For 10 crystals of space group P3m1, the density and volume per atom were calculated with PBE, using VASP. The results are gathered in the table below. The mean atomic mass follows from the formula alone, so it is not among the calculated results.

| crystal | density (g/cm³) | volume per atom (Å³) | mean atomic mass (u) |
|---|---|---|---|
| In3SbAs2 | 5.3 | 31.9 | 102.68 |
| TaF | 9.3 | 17.9 | 99.97 |
| Si2Sb5Se | 5.0 | 31.0 | 92.99 |
| MgCd3Se4 | 4.8 | 29.4 | 84.68 |
| Al2As5 | 4.4 | 23.1 | 61.22 |
| Ga2SnO2 | 6.2 | 15.5 | 58.03 |
| Zn4SeO3 | 5.4 | 14.8 | 48.56 |
| LaAl3N2 | 4.5 | 15.1 | 41.31 |
| CaGe2N3 | 4.4 | 14.4 | 37.89 |
| Be3Cd2O3 | 3.9 | 15.9 | 37.48 |

The volume per atom ranges from 14.4 Å³ for CaGe2N3 to 31.9 Å³ for In3SbAs2. There is a tendency in the table for the volume per atom to be larger where the mean atomic mass is higher. An exception is Zn4SeO3. Its mean atomic mass (48.56 u) is higher than that of Be3Cd2O3 (37.48 u), while its volume per atom (14.8 Å³) is smaller than that of Be3Cd2O3 (15.9 Å³). The 3 crystals that contain oxygen have a mean volume per atom of 15.4 Å³, while the others average 23.3 Å³.